The following maximum shift of a host atom and outward shift of the neighbours of 6 titanium vacancies were calculated with SIESTA 5.4.2 at the PBE level.

```json
[
  {"crystal": "HfTiS4", "crystal structure": "–", "defect": "Ti vacancy, sheet, cell of 35 atoms", "max. shift of a host atom (Å)": 0.289, "mean outward shift of neighbours (Å)": 0.080},
  {"crystal": "TiIrO4", "crystal structure": "Pmmm", "defect": "Ti vacancy (site 1 of 2), cell of 23 atoms", "max. shift of a host atom (Å)": 0.238, "mean outward shift of neighbours (Å)": 0.166},
  {"crystal": "LiTi2O4", "crystal structure": "spinel", "defect": "Ti vacancy, cell of 27 atoms", "max. shift of a host atom (Å)": 0.266, "mean outward shift of neighbours (Å)": 0.189},
  {"crystal": "TiGaCl6", "crystal structure": "–", "defect": "Ti vacancy, sheet, cell of 31 atoms", "max. shift of a host atom (Å)": 0.971, "mean outward shift of neighbours (Å)": 0.260},
  {"crystal": "TiS2", "crystal structure": "–", "defect": "Ti vacancy, sheet, cell of 47 atoms", "max. shift of a host atom (Å)": 0.099, "mean outward shift of neighbours (Å)": 0.015},
  {"crystal": "TiZn", "crystal structure": "CsCl type", "defect": "Ti vacancy, cell of 31 atoms", "max. shift of a host atom (Å)": 0.199, "mean outward shift of neighbours (Å)": -0.199}
]
```

Among these crystals, the largest outward shift of the neighbours belongs to the Ti vacancy in TiGaCl6 and the smallest outward shift of the neighbours to the Ti vacancy in TiZn. Where the maximum shift of a host atom is larger, the outward shift of the neighbours is mostly larger too. The tendency does not hold for the Ti vacancy in HfTiS4 and the Ti vacancy in TiIrO4. With a larger maximum shift of a host atom (0.289 Å against 0.238 Å), the Ti vacancy in HfTiS4 still has a smaller outward shift of the neighbours (0.080 Å against 0.166 Å).